Below are defect formation energy, outward shift of the neighbours, density of states near the Fermi level and maximum shift of a host atom of 6 point defects in crystals that contain rhenium, calculated with PBE using the unnamed code.

```
crystal    crystal structure                                                defect  defect formation energy (eV)  mean outward shift of neighbours (Å)  DOS within 0.4 eV of the Fermi level (states/eV per atom)  max. shift of a host atom (Å)
NbReSi                 P-62m     Re-on-Si antisite (6-fold site), cell of 27 atoms                           2.7                                   0.1                                                       0.58                           0.22
ReMoTe2S2               Imm2  Te vacancy (next to 2 Mo and 1 Re), cell of 23 atoms                           1.7                                   0.1                                                       0.38                           0.11
Re2C                P6_3/mmc                           C vacancy, cell of 23 atoms                           1.7                                   0.0                                                       0.39                           0.03
Mn5Pt2Re              P4/mmm          Pt vacancy (next to 12 Mn), cell of 31 atoms                           3.6                                   0.0                                                       0.92                           0.06
TiReSi                 P-62m            Si vacancy (6-fold site), cell of 26 atoms                           4.2                                  −0.1                                                       0.59                           0.15
Re7B3                 P6_3mc            Re vacancy (site 1 of 3), cell of 39 atoms                           1.5                                  −0.1                                                       0.51                           0.15
```

The maximum shift of a host atom is largest for the Re-on-Si antisite in NbReSi and smallest for the C vacancy in Re2C, at 0.22 Å and 0.03 Å respectively. Sorting the table by maximum shift of a host atom leaves the density of states near the Fermi level without any clear pattern. The energies assume neutral defects and atoms exchanged with the pure elements.